Results for films with (11-20) faces that contain sulfur: electron affinity and mean nearest-neighbour distance

We calculate the electron affinity and mean nearest-neighbour distance of 8 films with (11-20) faces that contain sulfur with r2SCAN in VASP 6.6.1, and the table below gives the results.

| crystal | crystal structure | film | electron affinity (eV) | mean nearest-neighbour distance (Å) |
|---|---|---|---|---|
| Zn3SeS2(11-20) | P3m1 | 3.9 Å | 3.0 | 2.2700 |
| PbS(11-20) | P6_3mc | 8.2 Å | 3.3 | 2.6798 |
| MgPbSeS(11-20) | P-6m2 | 7.9 Å | 3.4 | 2.6424 |
| Ga4CdAs4S(11-20) | R3m | 8.0 Å | 3.8 | 2.4092 |
| Hg2TeS(11-20) | R3m | 4.4 Å | 3.9 | 2.5640 |
| ZnHgS2(11-20) | R3m | 5.9 Å | 4.2 | 2.3275 |
| CdHgSeS(11-20) | R3m | 6.5 Å | 4.3 | 2.5342 |
| ZnCuTeS(11-20) | R3m | 7.6 Å | 5.3 | 2.3060 |

We find no clear link between mean nearest-neighbour distance and electron affinity here. PbS(11-20) has the largest mean nearest-neighbour distance in the table, 2.6798 Å, and Zn3SeS2(11-20) has the smallest mean nearest-neighbour distance, 2.2700 Å.